### Computed mean nearest-neighbour distance and band gap of crystals that contain iodine

Here we have 15 crystals that contain iodine, and the table gives their mean nearest-neighbour distance and band gap as we calculate them with optB88-vdW in CP2K 2026.2.

<table>
<tr><th>crystal</th><th>structure</th><th>mean nearest-neighbour distance (Å)</th><th>band gap (eV)</th></tr>
<tr><td>Ca2PI</td><td>R-3m</td><td>2.989</td><td>1.702</td></tr>
<tr><td>CsSnI2Cl</td><td>P4/mmm</td><td>3.224</td><td>0.599</td></tr>
<tr><td>LiYI2F2</td><td>R3m</td><td>2.469</td><td>1.097</td></tr>
<tr><td>ReMoP2I2</td><td>Pmc2_1</td><td>2.516</td><td>0.000</td></tr>
<tr><td>Rb2IBr</td><td>P4/mmm</td><td>3.570</td><td>3.882</td></tr>
<tr><td>ScInPI</td><td>P4mm</td><td>2.878</td><td>0.000</td></tr>
<tr><td>BaIBr</td><td>P3m1</td><td>3.315</td><td>3.774</td></tr>
<tr><td>CsRbICl</td><td>P4mm</td><td>3.475</td><td>4.021</td></tr>
<tr><td>Tl2SnPbI6</td><td>P4/m</td><td>3.293</td><td>1.189</td></tr>
<tr><td>Rb4I3Br</td><td>Pm-3m</td><td>3.622</td><td>3.837</td></tr>
<tr><td>RbAuI3</td><td>C2/m</td><td>2.908</td><td>0.458</td></tr>
<tr><td>Pb3I5Br</td><td>P3m1</td><td>3.263</td><td>2.127</td></tr>
<tr><td>La2I3Cl3</td><td>Amm2</td><td>3.057</td><td>1.921</td></tr>
<tr><td>PbBiAsI2</td><td>P-6m2</td><td>3.134</td><td>0.000</td></tr>
<tr><td>SrPbSbI</td><td>R3m</td><td>3.232</td><td>1.272</td></tr>
</table>

The table shows a clear tendency. Crystals whose band gap is larger mostly have a mean nearest-neighbour distance that is larger too. LiYI2F2 breaks this: its band gap is 1.097 eV against 0.000 eV for PbBiAsI2, so it has the larger band gap, yet its mean nearest-neighbour distance of 2.469 Å is smaller than the 3.134 Å of PbBiAsI2. Now look at Ca2PI and CsSnI2Cl, which give another exception. The band gap of Ca2PI is larger (1.702 eV versus 0.599 eV), but its mean nearest-neighbour distance comes out smaller than that of CsSnI2Cl (2.989 Å versus 3.224 Å). Group the 4 crystals that contain bromine together, and their mean band gap comes to 3.405 eV. The rest come to 1.114 eV.